Calculations with PET-OMAD-S in UPET give the mean nearest-neighbour distance and density of 8 crystals of two elements, collected in the table below. Of all the numbers in the table, only the mean atomic mass is fixed by the formula instead of calculated.

```json
[
  {"crystal": "V3Co (Pm-3n)", "mean nearest-neighbour distance (Å)": 2.362, "mean atomic mass (u)": 53, "density (g/cm³)": 7.283},
  {"crystal": "Si2Ge3 (R-3m)", "mean nearest-neighbour distance (Å)": 2.402, "mean atomic mass (u)": 55, "density (g/cm³)": 4.226},
  {"crystal": "W2Si (P-31m)", "mean nearest-neighbour distance (Å)": 2.445, "mean atomic mass (u)": 132, "density (g/cm³)": 12.610},
  {"crystal": "HgS (R3m)", "mean nearest-neighbour distance (Å)": 2.542, "mean atomic mass (u)": 116, "density (g/cm³)": 7.631},
  {"crystal": "Ti5Si3 (P6_3/mcm)", "mean nearest-neighbour distance (Å)": 2.545, "mean atomic mass (u)": 40, "density (g/cm³)": 4.465},
  {"crystal": "Lu2Zn17 (R-3m)", "mean nearest-neighbour distance (Å)": 2.569, "mean atomic mass (u)": 77, "density (g/cm³)": 8.537},
  {"crystal": "CaIr2 (cubic Laves)", "mean nearest-neighbour distance (Å)": 2.798, "mean atomic mass (u)": 142, "density (g/cm³)": 13.454},
  {"crystal": "LuTe (rock salt)", "mean nearest-neighbour distance (Å)": 3.005, "mean atomic mass (u)": 151, "density (g/cm³)": 9.256}
]
```

Looking at density alone, CaIr2 leads with 13.454 g/cm³, and Si2Ge3 trails with 4.226 g/cm³. As a rule, mean atomic mass and density rise together in this table. Not every pair fits. With a mean atomic mass of 55 u, Si2Ge3 is ahead of V3Co at 53 u, but its density of 4.226 g/cm³ is lower than the 7.283 g/cm³ of V3Co. Why would Si2Ge3 be less dense than V3Co when its atoms are heavier? Its volume per atom is 21.54 Å³, against 12.07 Å³ for V3Co, and that accounts for the difference.